This brief covers 11 crystals that contain palladium. Their mean nearest-neighbour distance and degree of spin polarisation near the Fermi level, as listed in the table, were calculated with PBEsol in the unnamed plane-wave code.

```
crystal,mean nearest-neighbour distance (Å),degree of spin polarisation (%)
Ni7Pd (C2/m),2.45,79.08
Ni4Pd (R-3m),2.45,76.87
CoNiPd (P3m1),2.47,71.08
CoNi6Pd (R-3m),2.37,68.59
FeNi4Pd2Pt (Pmm2),2.50,52.98
Fe2PdPt5 (I4/mmm),2.72,41.83
MnFe3Pd2Pt2 (Pmmm),2.61,39.30
In2Co3Pd3Sn2 (Pmm2),2.54,35.32
Ni4Pd3Si (Pm),2.41,32.88
CoPdSi (Amm2),2.31,32.19
VPd3 (I4/mmm),2.70,20.10
```

Comparing degree of spin polarisation near the Fermi level with mean nearest-neighbour distance across the table reveals no clear trend. Among the crystals listed, Fe2PdPt5 has the largest mean nearest-neighbour distance (2.72 Å) and CoPdSi the smallest (2.31 Å).